## Crystals of space group I4/mmm: density of states near the Fermi level, formation energy and mean nearest-neighbour distance

For 10 crystals of space group I4/mmm, density of states near the Fermi level, formation energy and mean nearest-neighbour distance were calculated with r2SCAN using the unnamed code. The results are given below. The mean atomic mass is not a calculated result. It follows from the chemical formula.

| crystal | DOS within 0.2 eV of the Fermi level (states/eV per atom) | formation energy (eV/atom) | mean atomic mass (u) | mean nearest-neighbour distance (Å) |
|---|---|---|---|---|
| GaSe | 0.08 | −0.4288 | 74 | 2.47 |
| HfRu2Si2 | 0.30 | −0.7806 | 87 | 2.48 |
| CrIn2F4 | 0.33 | −2.1139 | 51 | 2.23 |
| BaAg2Ge2 | 0.35 | −0.3603 | 100 | 2.79 |
| NbW8 | 0.38 | −0.0293 | 174 | 2.74 |
| Hf4N3 | 0.42 | −1.6203 | 108 | 2.23 |
| W3Mo2 | 0.45 | −0.0026 | 149 | 2.74 |
| HfV3N4 | 0.83 | −1.2742 | 48 | 2.08 |
| V4W3 | 0.99 | −0.0586 | 108 | 2.64 |
| TaV6 | 1.56 | 0.0145 | 70 | 2.60 |

Where the formation energy is higher, the mean nearest-neighbour distance is usually larger too. TaV6 and BaAg2Ge2 do not follow this tendency. TaV6 has the higher formation energy (0.0145 eV/atom against −0.3603 eV/atom), but its mean nearest-neighbour distance is smaller (2.60 Å against 2.79 Å).

Mean formation energy: −0.0302 eV/atom for the 3 crystals that contain tungsten, −0.9377 eV/atom for the remaining ones. The highest formation energy in the table belongs to TaV6 (0.0145 eV/atom), the lowest to CrIn2F4 (−2.1139 eV/atom).